## Films with (11-20) faces: calculated band gap and ionisation energy

Calculated values of the band gap and ionisation energy are reported here for 14 films with (11-20) faces. All calculations were carried out in VASP at the PBE level.

\begin{tabular}{lrrrr}
\hline
crystal & crystal structure & film & band gap (eV) & ionisation energy (eV) \\
\hline
BN(11-20) & wurtzite & 8.9 Å & 3.82 & 6.63 \\
MgBeO2(11-20) & P3m1 & 9.1 Å & 3.48 & 5.36 \\
CsRbI2(11-20) & – & 11 Å, Rb at the surface & 3.42 & 5.22 \\
LiNbO3(11-20) & R3c & 10.4 Å & 3.14 & 6.65 \\
MgTiO3(11-20) & R-3 & 5.1 Å & 3.14 & 6.79 \\
MgZnSeS(11-20) & P3m1 & 4.0 Å & 3.10 & 6.37 \\
CdZnS2(11-20) & P3m1 & 6.0 Å & 2.22 & 6.11 \\
ZnCdTe2(11-20) & R3m & 9.0 Å & 1.52 & 5.30 \\
Zn3GeO4(11-20) & R3m & 5.1 Å & 1.38 & 5.76 \\
AlGaPN(11-20) & P3m1 & 5.3 Å & 0.99 & 5.44 \\
AgSbTe2(11-20) & R-3m & 4.4 Å & 0.77 & 4.36 \\
MnCdSe2(11-20) & R3m & 8.6 Å & 0.51 & 4.87 \\
CrAuO2(11-20) & R-3m & 9.1 Å & 0.34 & 4.39 \\
SrTiNi2Sb2(11-20) & R3m & 8.6 Å & 0.17 & 3.72 \\
\hline
\end{tabular}

Crystals with a higher ionisation energy tend to have a larger band gap as well. An exception is found in MgZnSeS(11-20) and MgBeO2(11-20): the ionisation energy of MgZnSeS(11-20) is higher (6.37 eV against 5.36 eV), yet its band gap is smaller (3.10 eV against 3.48 eV).

Although MgBeO2(11-20) and AlGaPN(11-20) have almost equal ionisation energies (5.36 eV and 5.44 eV), their band gaps are clearly different, at 3.48 eV and 0.99 eV. The ionisation energy ranges from 3.72 eV for SrTiNi2Sb2(11-20) to 6.79 eV for MgTiO3(11-20).